The table lists 7 crystals of space group R3m that contain silver. For each crystal it gives the Poisson's ratio, density and elastic constant C33. All values were calculated with PBE in VASP. PBE tends to overestimate volumes slightly. The densities it gives are slightly too low as a result.

| crystal | Poisson's ratio | density (g/cm³) | C33 (GPa) |
|---|---|---|---|
| Cu3AgSO | 0.424 | 5.57 | 90.1 |
| CuAgBr2 | 0.395 | 5.10 | 56.2 |
| AgSbS2 | 0.374 | 5.06 | 124.3 |
| Li2Ag | 0.358 | 3.84 | 53.3 |
| ScAgS2 | 0.344 | 4.26 | 146.1 |
| CrAgS2 | 0.337 | 5.05 | 160.0 |
| Al2CuAg | 0.322 | 6.00 | 181.9 |

The highest Poisson's ratio belongs to Cu3AgSO, with 0.424. The lowest belongs to Al2CuAg, with 0.322. The Poisson's ratio mostly falls as the elastic constant C33 grows. A few crystals may break this pattern. An exception: Cu3AgSO has an elastic constant C33 of 90.1 GPa, above the 53.3 GPa of Li2Ag. Its Poisson's ratio, 0.424, is higher than the 0.358 of Li2Ag.